### Table of density of states near the Fermi level and surface energy: films with (001) faces

For this sheet I ran r2SCAN calculations in VASP 6.6.1 on 9 films with (001) faces. The table gives the resulting density of states near the Fermi level and surface energy.

\begin{tabular}{lrrrr}
\hline
crystal & crystal structure & film & DOS within 0.2 eV of the Fermi level (states/eV per atom) & surface energy (J/m²) \\
\hline
Zr(001) & fcc & 6.8 Å & 1.88 & 1.5 \\
IrW(001) & Pmma & 4.8 Å & 0.90 & 2.6 \\
CrMoSi2(001) & P2\_1 & 4.7 Å & 0.79 & 2.2 \\
NbIrSi(001) & Pnma & 14.5 Å & 0.57 & 3.0 \\
TaNiB2(001) & Pnma & 4.1 Å & 0.55 & 3.0 \\
Sr2CrO4(001) & I4/mmm & 6.3 Å & 0.51 & 0.7 \\
ZrN(001) & rock salt & 11.4 Å & 0.34 & 1.6 \\
TiTa2C3(001) & Immm & 18.7 Å & 0.30 & 3.8 \\
ZrC(001) & rock salt & 14.0 Å & 0.15 & 1.7 \\
\hline
\end{tabular}

The surface energy is highest for TiTa2C3(001), with 3.8 J/m², and lowest for Sr2CrO4(001), with 0.7 J/m². Knowing the surface energy of a crystal in this table tells me little about its density of states near the Fermi level. The mean surface energy is 1.6 J/m² among the 3 crystals that contain zirconium and 2.5 J/m² among the others.